**Crystals of space group P-4m2: band gaps**

For this report, the band gaps of 11 crystals of space group P-4m2 were calculated with r2SCAN using GPAW, and the results are collected in the following table. All calculations were done on structures that had previously been relaxed with PBEsol. The mean atomic mass is included for comparison, and it is obtained from the chemical formula rather than from the calculations.

| crystal | band gap (eV) | mean atomic mass (u) |
|---|---|---|
| ZrTiO4 | 2.827 | 33.8 |
| ScNbO4 | 2.291 | 33.6 |
| YNbO4 | 2.112 | 41.0 |
| MgMn3Te4 | 1.976 | 87.4 |
| LaNbO4 | 1.784 | 49.3 |
| ZnHgS2 | 1.021 | 82.5 |
| Al2SbP | 0.927 | 51.7 |
| In4AsP3 | 0.816 | 78.4 |
| B3SbP4 | 0.000 | 34.8 |
| ZrTeO | 0.000 | 78.3 |
| Si5C3 | 0.000 | 22.1 |

In this table, the mean atomic mass and the band gap do not seem to be related in any clear way. If the table is split into the 3 crystals that contain niobium and the others, the mean band gap is 2.062 eV for the first group and 0.946 eV for the second. Moving down the group in ScNbO4 2.291 eV, YNbO4 2.112 eV, LaNbO4 1.784 eV, where only one element is varied, the band gap becomes smaller with each step.